This memo reports the formation energy, band gap, density and lattice parameter a of 16 crystals of space group Pmm2 that contain phosphorus. All values were calculated with LDA using VASP.

```
crystal	formation energy (eV/atom)	band gap (eV)	density (g/cm³)	a (Å)
In6Sb2As3P	-0.1378	0.000	5.662	4.3578
In4AsP3	-0.2099	0.313	5.115	4.1630
AlTlAsP	-0.1551	0.154	5.772	4.0759
Al2Ga4Sb3P3	-0.2263	0.211	4.615	4.0637
Ga6Sb2As3P	-0.2318	0.224	5.415	4.0554
AlInAsP	-0.3589	1.054	4.371	4.0403
Al2In2AsP3	-0.3790	1.261	4.089	4.0247
AlGa3SbP3	-0.3111	0.653	4.321	3.9399
TaGaCd2P4	-0.0560	0.000	5.540	3.9076
Al3Ga3As2P4	-0.4605	1.176	3.774	3.8821
Ga4AsP3	-0.3849	1.212	4.588	3.8554
Al2In2PN3	-0.6382	0.000	5.092	3.3916
Al2Ga2PN3	-0.8924	0.000	4.399	3.3071
InB3PN3	-0.2317	0.148	3.846	2.8299
Al2B2PN3	-0.8505	0.000	3.306	2.7808
AlB3PN3	-0.7171	1.362	2.517	2.7777
```

As a rule, though not without exceptions, the crystals with the larger lattice parameter a are also those with the higher formation energy. One exception is Al2Ga4Sb3P3, compared with TaGaCd2P4. Although the lattice parameter a of Al2Ga4Sb3P3 is larger (4.0637 Å against 3.9076 Å), its formation energy (-0.2263 eV/atom) is lower than that of TaGaCd2P4 (-0.0560 eV/atom). A further exception concerns Al2In2AsP3 and InB3PN3: Al2In2AsP3 has the larger lattice parameter a (4.0247 Å against 2.8299 Å), yet its formation energy (-0.3790 eV/atom) is lower than that of InB3PN3 (-0.2317 eV/atom). The 3 crystals that contain boron have a mean lattice parameter a of 2.7961 Å, compared with 3.9280 Å for the remaining crystals. The lattice parameter a ranges from 2.7777 Å for AlB3PN3 to 4.3578 Å for In6Sb2As3P. As is usual for LDA, the calculated band gaps tend to be smaller than measured values. As is usual for LDA, the volumes are slightly smaller than measured. The densities are correspondingly slightly too high. Not every crystal considered here is necessarily one that can be made. Calculations of this kind do not decide that, and some of the crystals exist only on paper.